Crystals that contain titanium and their calculated formation energy and mean nearest-neighbour distance

The table below lists the formation energy and mean nearest-neighbour distance of 11 crystals that contain titanium. All values were calculated with SCAN in VASP 6.6.1.

| crystal | structure | formation energy (eV/atom) | mean nearest-neighbour distance (Å) |
|---|---|---|---|
| Sr2ZrTiO6 | P4mm | -3.57 | 2.122 |
| MgTiO3 | P4mm | -3.06 | 1.875 |
| Ba2TiSnO6 | Fm-3m | -3.02 | 2.171 |
| TiPbO4 | Cmmm | -2.13 | 1.997 |
| HfTiCrN3 | I4mm | -1.63 | 2.061 |
| Ti8C5 | R-3m | -0.89 | 2.110 |
| TiNiGe | half-Heusler | -0.82 | 2.422 |
| TiRh3 | Cu3Au type | -0.71 | 2.686 |
| TiGeSn2Se4S4 | C2 | -0.54 | 2.324 |
| TiMoSi2 | P-6m2 | -0.34 | 2.568 |
| Ti2Al6Mo | C222 | -0.18 | 2.647 |

In most cases, a larger mean nearest-neighbour distance goes together with a higher formation energy. Sr2ZrTiO6 is an exception to this trend: its mean nearest-neighbour distance is larger than that of TiPbO4 (2.122 Å against 1.997 Å), yet its formation energy is lower (-3.57 eV/atom against -2.13 eV/atom).

The comparison of Ba2TiSnO6 with HfTiCrN3 gives a further counterexample. The mean nearest-neighbour distance is larger for Ba2TiSnO6 (2.171 Å) than for HfTiCrN3 (2.061 Å), while the formation energy is lower for Ba2TiSnO6 (-3.02 eV/atom) than for HfTiCrN3 (-1.63 eV/atom). Among the crystals in the table, TiRh3 has the largest mean nearest-neighbour distance (2.686 Å) and MgTiO3 has the smallest mean nearest-neighbour distance (1.875 Å). Although the mean nearest-neighbour distance of Sr2ZrTiO6 (2.122 Å) is close to that of Ti8C5 (2.110 Å), the two differ clearly in formation energy, with -3.57 eV/atom and -0.89 eV/atom.